**Electron affinity, ionisation energy and minimum direct gap of films that contain selenium from calculation**

Covered here: 14 films that contain selenium, each with its electron affinity, ionisation energy and minimum direct gap as calculated by HSE03 in VASP. All crystal structures had been relaxed with PBE before these calculations.

| crystal | crystal structure | film | electron affinity (eV) | ionisation energy (eV) | minimum direct gap (eV) |
|---|---|---|---|---|---|
| Hg2SeS(11-20) | P3m1 | 8.7 Å | 4.627 | 6.06 | 1.4 |
| CdHgSeS(11-20) | – | 9 Å, S at the surface | 4.440 | 6.18 | 1.7 |
| Sb4Te3Se3(110) | C2/m | 14.0 Å | 4.319 | 5.19 | 0.9 |
| TlBiSe2(11-20) | R-3m | 10.8 Å | 4.268 | 4.63 | 0.6 |
| Cd2SeS(11-20) | – | 8 Å, Se at the surface | 3.962 | 6.47 | 2.5 |
| GePbSe2(110) | P4/mmm | 9.0 Å | 3.878 | 4.73 | 0.9 |
| Sc2GeTe3Se(010) | Imm2 | 8.8 Å | 3.818 | 4.85 | 1.1 |
| ZnCdTeSe(11-20) | P3m1 | 8.7 Å | 3.757 | 5.88 | 2.1 |
| AlAgSeS(010) | Cc | 8.3 Å | 3.753 | 6.29 | 2.7 |
| Pb3TeSe2(100) | Immm | 9.6 Å | 3.725 | 4.86 | 1.1 |
| SnPbSe2(11-20) | R-3m | 4.3 Å | 3.333 | 5.00 | 1.8 |
| Pb2SeS(11-20) | R-3m | 4.3 Å | 3.074 | 5.21 | 2.3 |
| BeSe(11-20) | wurtzite | 7.3 Å | 2.765 | 6.70 | 3.9 |
| Be3Se2S(11-20) | – | 11 Å, S at the surface | 2.684 | 6.52 | 3.8 |

At 6.70 eV, the ionisation energy of BeSe(11-20) is the highest listed. TlBiSe2(11-20) sits at the other end with 4.63 eV. Across the table, ionisation energy mostly increases along with minimum direct gap, so a larger minimum direct gap tends to mean a higher ionisation energy. Pb2SeS(11-20) and CdHgSeS(11-20) run against this tendency: Pb2SeS(11-20) has the larger minimum direct gap of the two (2.3 eV against 1.7 eV), yet its ionisation energy is lower (5.21 eV against 6.18 eV). The comparison of Sc2GeTe3Se(010) with Sb4Te3Se3(110) runs against the tendency too: minimum direct gap is 1.1 eV for Sc2GeTe3Se(010) and 0.9 eV for Sb4Te3Se3(110), so Sc2GeTe3Se(010) has the larger minimum direct gap, but ionisation energy is 4.85 eV for Sc2GeTe3Se(010) and 5.19 eV for Sb4Te3Se3(110), which makes it lower for Sc2GeTe3Se(010).